**Computed values: mean nearest-neighbour distance, layer spacing and band gap of sheets that contain sulfur**

This table holds calculated mean nearest-neighbour distance, layer spacing and band gap for 10 sheets that contain sulfur. The method was r2SCAN+D3(BJ), run in the unnamed plane-wave code.

```
crystal	form	mean nearest-neighbour distance (Å)	layer spacing (Å)	band gap (eV)
TaS2	2 layers	2.465	5.9422	0.000
As2Te2S	parallel, Te over As	2.752	9.7824	0.991
Cu2WS4	2 layers	2.250	5.2027	1.706
HfTaNb2S8	2 layers	2.468	5.8944	0.000
ZrSeS	2 layers	2.605	6.0827	0.869
Sn2SeS3	4 layers	2.592	6.0512	1.069
TaWMoS6	2 layers	2.409	6.0655	0.000
ZrHf2Te2S4	2 layers	2.613	6.4848	0.718
Sb6Te4Se4S	2 layers	2.877	9.9758	0.559
PtSn2Se2S4	2 layers	2.483	5.8962	1.351
```

With 5.9422 Å and 6.0512 Å, TaS2 and Sn2SeS3 are nearly level in layer spacing. In band gap they differ clearly: 0.000 eV against 1.069 eV. These crystals show no clear relation between layer spacing and band gap. Take the averages. The 3 crystals that contain tantalum come to 0.000 eV in band gap, and the rest to 1.038 eV.